# Table of density, net spin moment per atom and volume per atom for crystals of space group Pa-3

I computed the density, net spin moment per atom and volume per atom of 9 crystals of space group Pa-3 at the PBEsol level with VASP 6.6.1, and the table below summarizes the values.

| crystal | density (g/cm³) | net moment per atom (μB) | volume per atom (Å³) |
|---|---|---|---|
| NiN2O6 | 3.0 | 0.22 | 11.1 |
| CrS2 | 4.3 | 0.68 | 14.8 |
| MnS2 | 4.9 | 0.33 | 13.4 |
| MnO2 | 5.7 | 1.00 | 8.5 |
| MoAs2 | 6.9 | 0.66 | 19.7 |
| MnSe2 | 7.3 | 0.35 | 16.2 |
| CoSe2 | 7.7 | 0.00 | 15.7 |
| MoTe2 | 7.9 | 0.66 | 24.6 |
| FeSb2 | 8.1 | 0.48 | 20.4 |

The lowest density in this set is that of NiN2O6 (3.0 g/cm³), and the highest is that of FeSb2 (8.1 g/cm³). Crystals with a larger volume per atom tend to have a higher density as well, although the trend is not without exceptions. The tendency does not hold for CrS2 and MnO2. The volume per atom of CrS2 is larger (14.8 Å³, against 8.5 Å³ for MnO2). Its density is lower (4.3 g/cm³, against 5.7 g/cm³). Density equals the mean atomic mass divided by the volume per atom. With the mass in u and the volume in Å³, multiplying by 1.6605 gives the density in g/cm³. The density shows no steady trend as one element is replaced by the next member of its group (MnO2 5.7 g/cm³, MnS2 4.9 g/cm³, MnSe2 7.3 g/cm³).